Point defects in crystals that contain tin: maximum atomic spin moment and distance to the site's neighbours

We calculated the maximum atomic spin moment and distance to the site's neighbours of 11 point defects in crystals that contain tin with r2SCAN, using the unnamed code, and the results are listed below.

| crystal | crystal structure | defect | max. spin moment of an atom (μB) | mean distance to neighbours (Å) |
|---|---|---|---|---|
| CaSnO3 | R-3 | Ga-doped, cell of 40 atoms | 0.1 | 2.03 |
| MgCdSiSnO6 | R3 | Au-doped, cell of 40 atoms | 0.5 | 2.32 |
| SiGe4SnN8 | I-4 | In-doped, cell of 28 atoms | 0.4 | 2.10 |
| SnS2 | Fd-3m | 25% Fe | 2.1 | 2.34 |
| CeAuSn | P6_3mc | 25% La | 1.0 | 3.51 |
| Sr2RuSnO6 | I4/m | Ga-doped, cell of 40 atoms | 1.3 | 2.01 |
| MgSnO3 | R-3 | Li-doped, cell of 40 atoms | 0.1 | 2.22 |
| BaSnO3 | cubic perovskite | Fe-doped, cell of 40 atoms | 3.5 | 2.00 |
| ZnHgSn2Sb4 | I-4 | Fe-doped, cell of 32 atoms | 3.4 | 2.62 |
| Cu2ZnSnS4 | I-4 | Co-doped, cell of 40 atoms | 2.1 | 2.25 |
| SrSnO3 | Imma | 2.78% P | 0.5 | 2.39 |

Au-doped MgCdSiSnO6 and SnS2 with 25% Fe almost match in distance to the site's neighbours, at 2.32 Å and 2.34 Å, but differ clearly in maximum atomic spin moment, at 0.5 μB and 2.1 μB. We do not see any clear link between distance to the site's neighbours and maximum atomic spin moment for these crystals.